Point defects in crystals that contain silver: distance to the site's neighbours and change in volume per atom

Using PBEsol in VASP 6.6.1, we obtain the distance to the site's neighbours and change in volume per atom of 10 point defects in crystals that contain silver. The table below lists the results.

```
crystal    crystal structure                      defect  mean distance to neighbours (Å)  change in volume (%)
Al5Cu3Ag2                 Cm                      25% Pt                            2.721                  -1.0
Ag2PdO2                 Immm                     12.5% N                            2.074                  -0.7
TiAg                  P4/nmm  Pd-doped, cell of 32 atoms                            2.861                  -0.5
AlAgO2              P6_3/mmc   N-doped, cell of 32 atoms                            1.946                   0.1
AgP2                  P2_1/c  Ge-doped, cell of 24 atoms                            2.471                   0.3
CuAgS                   Cmcm  Au-doped, cell of 24 atoms                            2.346                   0.4
AlAgS2                  P3m1                     5.56% P                            2.470                   0.4
InAgSe2                I-42d  Sn-doped, cell of 32 atoms                            2.691                   0.7
CaAgPO4                 Cmcm  Mg-doped, cell of 28 atoms                            2.026                   1.2
Al4Ag                  P-6m2                    16.7% Pb                            3.181                   4.5
```

Al4Ag with 16.7% Pb has the largest change in volume per atom in the table, 4.5 %, and Al5Cu3Ag2 with 25% Pt has the smallest, -1.0 %. In this table, the change in volume per atom does not follow the distance to the site's neighbours in any clear way.